Calculations with VASP at the PBEsol level supply the c-axis product of resistivity and mean free path and elastic constant C11 of the 8 crystals of space group P3m1 that contain nitrogen assembled in the table.

```
crystal    c-axis product of resistivity and mean free path (×10⁻¹⁶ Ω m²)  C11 (GPa)
Ta2WCN2                                                            117.39        675
Zr2NbCN2                                                            10.75        501
NbVN2                                                               15.94        270
Ta2VCN2                                                            110.46        603
Hf2NbC2N                                                            18.78        530
WMoN2                                                                7.01        377
Ga2SbAsN2                                                          623.00        148
TaWMoN3                                                             10.19        656
```

At one end of the range of c-axis products of resistivity and mean free path stands Ga2SbAsN2 with 623.00 ×10⁻¹⁶ Ω m², at the other WMoN2 with 7.01 ×10⁻¹⁶ Ω m². The elastic constants C11 do not follow the c-axis products of resistivity and mean free path in any recognisable way across these crystals.